**Table of volume per atom and effective hole mass for crystals that contain hafnium**

This data set lists the volume per atom and effective hole mass of 10 crystals that contain hafnium. All values were calculated with r2SCAN in the unnamed plane-wave code.

| crystal | structure | volume per atom (Å³) | hole mass (mₑ) |
|---|---|---|---|
| HfCdN2 | I4_1/amd | 12.7 | 0.60 |
| La2ZrHfO7 | Imma | 14.3 | 0.83 |
| CaHfAl2O6 | R32 | 9.8 | 0.96 |
| ZrHf2GeO8 | R3m | 10.4 | 1.10 |
| KScHf2O6 | I-42m | 12.6 | 1.24 |
| HfSnS4 | I-4 | 29.4 | 1.24 |
| Ba2HfTiO6 | P4/mmm | 13.7 | 1.33 |
| HfTiO4 | P-3m1 | 26.9 | 1.45 |
| HfGe3O8 | P-42m | 10.1 | 1.75 |
| HfSnO4 | Pmma | 20.3 | 4.02 |

At 29.4 Å³, the volume per atom of HfSnS4 is the largest in the table, whereas that of CaHfAl2O6, at 9.8 Å³, is the smallest. Within this table, effective hole mass and volume per atom show no clear relationship.